Net spin moments per atom of crystals that contain sulfur

Calculated net spin moments per atom for 15 crystals that contain sulfur. Method: r2SCAN. Code: VASP. Relaxation was done separately, with PBEsol. Mean atomic mass here is a formula value, not an output of the runs.

```
crystal           mean atomic mass (u)  net moment per atom (μB)
BaCrS2 (P4/nmm)                     63                      1.00
Cr2CdS4 (spinel)                    49                      0.86
MnHgSeS (R3m)                       92                      0.74
VS2 (Pa-3)                          38                      0.56
Y2Mn2S7 (Fd-3m)                     47                      0.55
NaVS2 (R3m)                         35                      0.50
NbCrS4 (Cmmm)                       46                      0.46
TiCrCuS4 (Ima2)                     42                      0.43
Fe2HgS4 (spinel)                    63                      0.29
Cr2FeS4 (spinel)                    41                      0.29
TiNbV2S8 (Pm)                       42                      0.20
VSnS4 (Cmmm)                        50                      0.18
Ti2TaVS8 (Cmm2)                     49                      0.15
Ba2VGeS6 (P-3m1)                    59                      0.10
MnAuS2 (R-3m)                       79                      0.00
```

Checked mean atomic mass against net spin moment per atom. No clear relation in this set.